### Transverse speed of sound, formation energy, Young's modulus and band gap across crystals of space group Imm2

We calculate the transverse speed of sound, formation energy, Young's modulus and band gap of 17 crystals of space group Imm2 with PBEsol, using VASP, and collect the results below.

| crystal | transverse speed of sound (km/s) | formation energy (eV/atom) | Young's modulus (GPa) | band gap (eV) |
|---|---|---|---|---|
| Hg3SeS2 | 1.40 | −0.1805 | 42 | 0.0 |
| Mg4CdSe4S | 2.08 | −1.1065 | 42 | 2.0 |
| CdHg4S5 | 1.51 | −0.2623 | 44 | 0.0 |
| Al2SeS2 | 2.65 | −0.9598 | 51 | 1.1 |
| Zn3CdHgSe5 | 1.88 | −0.5360 | 58 | 0.4 |
| In3SbAs2 | 2.07 | −0.1433 | 62 | 0.0 |
| AlGaInAs3 | 2.67 | −0.2969 | 89 | 0.5 |
| Al3In2As3P2 | 2.93 | −0.3544 | 92 | 1.2 |
| Zn2BeSeS2 | 3.07 | −0.8295 | 103 | 2.6 |
| Al5As4P | 3.43 | −0.4594 | 103 | 1.3 |
| Ga2InP3 | 3.18 | −0.3246 | 112 | 1.2 |
| TaNbBi2 | 1.96 | 0.3766 | 131 | 0.0 |
| As3N5 | 3.36 | 0.5776 | 149 | 1.0 |
| AlGa2P2N | 3.85 | −0.4537 | 152 | 0.4 |
| Ta2AlRhO8 | 3.61 | −2.5084 | 274 | 0.8 |
| SiGe2SnO8 | 4.53 | −1.9795 | 313 | 1.8 |
| TaVN2 | 4.74 | −1.3554 | 613 | 0.0 |

Crystals with a higher Young's modulus mostly have a higher transverse speed of sound as well. One exception is TaNbBi2 compared with AlGaInAs3. Its Young's modulus is higher (131 GPa against 89 GPa), while its transverse speed of sound is lower (1.96 km/s against 2.67 km/s).

Zn3CdHgSe5 also breaks the pattern. It has the higher Young's modulus (58 GPa against 42 GPa for Mg4CdSe4S), yet its transverse speed of sound is lower (1.88 km/s against 2.08 km/s). The mean Young's modulus is 339 GPa over the 3 crystals that contain tantalum and 101 GPa over the others.